The table below lists the minimum direct gap and volume per atom of 10 crystals of four elements, calculated at the LDA level with SIESTA 5.4.2. Mean atomic mass is included for reference. It is set by the formula and is not a calculated quantity.

| crystal | minimum direct gap (eV) | mean atomic mass (u) | volume per atom (Å³) |
|---|---|---|---|
| YGa2InO6 (R3) | 2.703 | 43.9 | 10.974 |
| CaTi2PbO6 (P4/mmm) | 2.070 | 43.9 | 11.398 |
| MgZn3Cd4O8 (Pm) | 0.334 | 49.9 | 13.277 |
| Sr2NbInO6 (Fm-3m) | 3.703 | 47.9 | 13.290 |
| GaB3P2N2 (Imm2) | 1.848 | 24.0 | 13.775 |
| FePdAs2Se2 (P2_1) | 0.429 | 78.3 | 16.738 |
| AlGaBAs3 (P3m1) | 0.421 | 55.4 | 19.514 |
| W3MoTe2Se6 (P3m1) | 1.194 | 114.7 | 20.634 |
| Zn2Cd4SeS5 (P3m1) | 0.758 | 68.3 | 22.838 |
| ZnCd2HgS4 (Pm) | 0.864 | 77.4 | 22.880 |

On the whole, crystals with a larger volume per atom also have a higher mean atomic mass. This does not hold for every pair. GaB3P2N2 has the larger volume per atom (13.775 Å³ against 13.277 Å³ for MgZn3Cd4O8), yet its mean atomic mass is lower: 24.0 u against 49.9 u.

Another departure from the trend is seen with Zn2Cd4SeS5 and FePdAs2Se2. The volume per atom of Zn2Cd4SeS5 is larger than that of FePdAs2Se2 (22.838 Å³ against 16.738 Å³), but the mean atomic mass of Zn2Cd4SeS5 is lower, at 68.3 u compared with 78.3 u. The volume per atom ranges from 10.974 Å³ for YGa2InO6 to 22.880 Å³ for ZnCd2HgS4. Averaged over the 4 crystals that contain oxygen, the volume per atom is 12.235 Å³. For the others the mean is 19.396 Å³. Densities from LDA are usually a little high, as the volumes it gives are slightly smaller than measured. It should be borne in mind that some of these crystals exist only on paper, and the calculations do not establish whether all of them can be made.